Below are electron affinity and band gap of 9 films with (100) faces. All values were calculated with HSE06 in VASP 6.6.1. Before these runs, each structure was relaxed with r2SCAN.

| crystal | crystal structure | film | electron affinity (eV) | band gap (eV) |
|---|---|---|---|---|
| GaInSb2(100) | Pmn2_1 | 8.9 Å | 3.699 | 1.3 |
| GaIn2Sb3(100) | Imm2 | 9.0 Å | 3.617 | 1.3 |
| Cd2TeSe(100) | P4/nmm | 4.2 Å | 3.849 | 1.4 |
| GaTlSe2(100) | I4/mcm | 4.0 Å | 4.622 | 1.5 |
| Ag2HgGeSe4(100) | I-42m | 11.8 Å | 5.012 | 1.5 |
| CdHg4S5(100) | Imm2 | 8.3 Å | 4.496 | 1.7 |
| SnPb2Se3(100) | I4/mmm | 4.3 Å | 3.171 | 1.9 |
| Ge(100) | P4_32_12 | 5.9 Å, H-capped | 3.493 | 2.0 |
| WO3(100) | P4/ncc | 7.9 Å | 6.240 | 3.5 |

Of all entries, WO3(100) has the largest electron affinity, 6.240 eV, and SnPb2Se3(100) the smallest electron affinity, 3.171 eV. Band gap and electron affinity are not clearly related here.